Using VASP with SCAN, I calculated the densities of states near the Fermi level of 11 crystals that contain hafnium, as listed below. The crystal structures had been relaxed with r2SCAN before these calculations. I took the mean atomic mass directly from the formula, as it did not come out of the calculations. Some of these crystals exist only on paper, and calculations like these did not tell whether all of them can be made.

| crystal | structure | mean atomic mass (u) | DOS within 0.2 eV of the Fermi level (states/eV per atom) |
|---|---|---|---|
| Hf2Ge | I4/mcm | 143.20 | 0.36 |
| Hf2Co | I4/mcm | 138.64 | 0.95 |
| HfTaN | P31m | 124.48 | 0.35 |
| Hf2InC | P6_3/mmc | 120.95 | 0.23 |
| HfAlWC | P-6m2 | 100.33 | 0.53 |
| HfWC2 | R-3m | 96.59 | 0.26 |
| HfTiIr2Si4 | Pm | 90.39 | 0.50 |
| Hf2Mo2CN3 | R-3m | 75.36 | 0.43 |
| HfTiSi2Ge2 | C2 | 71.30 | 0.33 |
| Zr2HfMoN4 | C2/m | 64.11 | 0.17 |
| HfTiN2 | R-3m | 63.59 | 0.39 |

In terms of density of states near the Fermi level, Hf2Co was at the top with 0.95 states/eV per atom and Zr2HfMoN4 at the bottom with 0.17 states/eV per atom. There was no clear trend between the density of states near the Fermi level and the mean atomic mass in this set.